# Computed work function and density of states near the Fermi level of films that contain nickel

The table lists work function and density of states near the Fermi level for 10 films that contain nickel. We compute every value with PBE+rVV10L, running VASP 6.6.1. The structures we start from come out of an earlier relaxation with PBE, not with the method used here.

| crystal | crystal structure | film | work function (eV) | DOS within 0.2 eV of the Fermi level (states/eV per atom) |
|---|---|---|---|---|
| CoNi3PdPt(100) | – | 13 Å, Pd at the surface | 5.0 | 1.4 |
| CoNi3Pt2(100) | – | 13 Å, Pt at the surface | 5.3 | 1.4 |
| AlCoNi3Pt(100) | – | 13 Å, Al at the surface | 4.8 | 1.1 |
| TiAl3Ni(001) | – | 10 Å, Ni at the surface | 4.7 | 0.8 |
| NiBi(10-10) | NiAs type | 14.5 Å | 4.2 | 0.8 |
| Ni2B(101) | I4/mcm | 6.5 Å | 4.9 | 0.7 |
| NiRuGe2(100) | P2_1 | 9.5 Å | 4.5 | 0.6 |
| YNi2B2C(100) | I4/mmm | 5.3 Å | 4.1 | 0.5 |
| Al2NiPt(100) | Pmn2_1 | 4.1 Å | 4.8 | 0.5 |
| Al6Ni2Cu4Pt3(001) | – | 13 Å, Ni at the surface | 4.3 | 0.3 |

When the work function goes up, the density of states near the Fermi level mostly goes up with it. Al2NiPt(100) breaks this: its work function is 4.8 eV against 4.2 eV for NiBi(10-10), so it has the larger work function, yet its density of states near the Fermi level of 0.5 states/eV per atom is lower than the 0.8 states/eV per atom of NiBi(10-10).